# Mean nearest-neighbour distance, ionisation energy and surface energy for a set of films with (110) faces

Using r2SCAN as implemented in VASP, the mean nearest-neighbour distance, ionisation energy and surface energy of 12 films with (110) faces were calculated. The results are shown below.

<table>
<tr><th>crystal</th><th>crystal structure</th><th>film</th><th>mean nearest-neighbour distance (Å)</th><th>ionisation energy (eV)</th><th>surface energy (J/m²)</th></tr>
<tr><td>BN(110)</td><td>zinc blende</td><td>5.1 Å</td><td>1.48</td><td>6.71</td><td>2.85</td></tr>
<tr><td>TiO2(110)</td><td>I4_1/amd</td><td>4.0 Å</td><td>1.83</td><td>6.29</td><td>1.74</td></tr>
<tr><td>ZnO(110)</td><td>rock salt</td><td>12.1 Å</td><td>2.07</td><td>5.28</td><td>1.76</td></tr>
<tr><td>Ba2YNbO6(110)</td><td>Fm-3m</td><td>6.0 Å</td><td>2.11</td><td>5.19</td><td>1.35</td></tr>
<tr><td>BeSe(110)</td><td>zinc blende</td><td>3.7 Å</td><td>2.13</td><td>6.64</td><td>0.41</td></tr>
<tr><td>YScInN3(110)</td><td>I4mm</td><td>4.7 Å</td><td>2.23</td><td>3.65</td><td>1.02</td></tr>
<tr><td>TiCoBi(110)</td><td>half-Heusler</td><td>4.2 Å</td><td>2.29</td><td>4.20</td><td>1.36</td></tr>
<tr><td>ZrCoSb(110)</td><td>half-Heusler</td><td>10.8 Å</td><td>2.54</td><td>4.01</td><td>1.86</td></tr>
<tr><td>Na2Se(110)</td><td>antifluorite</td><td>4.8 Å</td><td>2.83</td><td>4.56</td><td>0.37</td></tr>
<tr><td>SrS(110)</td><td>rock salt</td><td>16.9 Å</td><td>2.96</td><td>4.27</td><td>0.93</td></tr>
<tr><td>PbSe(110)</td><td>rock salt</td><td>11.0 Å</td><td>2.97</td><td>4.55</td><td>0.49</td></tr>
<tr><td>Cs2Te3(110)</td><td>Cmc2_1</td><td>20.6 Å</td><td>3.21</td><td>4.12</td><td>0.15</td></tr>
</table>

As a rule, though with some exceptions, the crystals with the larger mean nearest-neighbour distances have the lower surface energies. ZrCoSb(110) goes against this trend. Its mean nearest-neighbour distance is larger than that of Ba2YNbO6(110), 2.54 Å against 2.11 Å. Yet its surface energy is higher, 1.86 J/m² against 1.35 J/m². Averaged over the 3 crystals that contain selenium, the surface energy is 0.42 J/m², compared with 1.45 J/m² for the rest. BN(110) shows the highest surface energy in the table (2.85 J/m²), while the lowest belongs to Cs2Te3(110) (0.15 J/m²).